### Crystals of three elements, calculated Young's modulus, elastic constant C11 and elastic constant C12

Listed are 17 crystals of three elements with their Young's modulus, elastic constant C11 and elastic constant C12, all computed at the PET-OMat-S level in UPET 0.3.1.

```
crystal            Young's modulus (GPa)  C11 (GPa)  C12 (GPa)
CoIrRu (I4mm)                        415      504.6      63.74
TaRuN (P4/nmm)                       407      493.2     244.81
TiMoN2 (P-3m1)                       454      478.5     154.37
NiRuMo6 (Pm-3)                       248      399.7     177.68
Ta2W4Mo (R-3m)                       279      397.9     189.52
FeCoP (P-62m)                        268      355.7     169.44
NiCuRh (P3m1)                        217      323.3     128.42
Ta3V8W (R3m)                         159      274.9     158.92
DyFePt4 (P-6m2)                      145      233.9     116.33
NiPdGe (P3m1)                         55      209.2     168.38
FeCo2Ge (Heusler)                    168      208.8     147.36
NbSnH4 (R-3m)                         51      186.0      92.71
InNi3Bi (P-6m2)                      101      166.8     120.10
Hf6Ga2Mo (P-62m)                      79      149.0      83.69
CuAgSb2 (P-3m1)                       46       84.9      55.85
MgHgS2 (P3m1)                         49       78.4      45.08
Si2SnPb5 (P3m1)                       27       43.8      25.78
```

Of these crystals, TiMoN2 has the highest Young's modulus, at 454 GPa, and Si2SnPb5 the lowest Young's modulus, at 27 GPa. Young's modulus and elastic constant C11 tend to rise together: a higher Young's modulus mostly means a higher elastic constant C11. The tendency fails for FeCo2Ge compared with DyFePt4: Young's modulus 168 GPa against 145 GPa, yet elastic constant C11 208.8 GPa against 233.9 GPa, so its elastic constant C11 is lower despite its higher Young's modulus. The Young's modulus averages 357 GPa among the 3 crystals that contain ruthenium and 150 GPa among the others.